# Values of density, formation energy and mean nearest-neighbour distance in crystals that contain aluminium

The following table gives calculated density, formation energy and mean nearest-neighbour distance for 13 crystals that contain aluminium. The calculations used PET-OMat-S as implemented in UPET.

| crystal | structure | density (g/cm³) | formation energy (eV/atom) | mean nearest-neighbour distance (Å) |
|---|---|---|---|---|
| Al4RuOs | Pmc2_1 | 7.8 | -0.54 | 2.59 |
| Al2CoCu7 | Pm | 7.5 | -0.01 | 2.51 |
| MnAlCo2 | Pm-3m | 7.2 | -0.34 | 2.45 |
| Al2GaNi2 | P3m1 | 5.8 | -0.56 | 2.43 |
| YAl2GaN4 | C2/m | 5.4 | -0.95 | 2.07 |
| AlIn3P2N2 | P3m1 | 4.9 | -0.02 | 2.26 |
| NbAl2 | I4/mmm | 4.9 | -0.14 | 2.75 |
| Ti3Al2N5 | C2/m | 4.8 | -1.48 | 2.05 |
| Sc3Al3Ga2N8 | Pm | 3.9 | -1.26 | 1.95 |
| Sc2Al3Fe | R-3m | 3.7 | -0.46 | 2.73 |
| AlGa2P3 | C2 | 3.4 | -0.49 | 2.38 |
| Al5As3P2 | Cm | 3.1 | -0.54 | 2.42 |
| Al2PN | Pmc2_1 | 2.7 | -0.86 | 2.04 |

Among the crystals listed, Al2CoCu7 has the highest formation energy, at -0.01 eV/atom, and Ti3Al2N5 the lowest formation energy, at -1.48 eV/atom. In most pairs of crystals, the one whose formation energy is higher also has the larger mean nearest-neighbour distance. Take AlIn3P2N2 and Al4RuOs. The formation energy of AlIn3P2N2 is higher, -0.02 eV/atom against -0.54 eV/atom, but its mean nearest-neighbour distance, 2.26 Å, is smaller than that of Al4RuOs, 2.59 Å.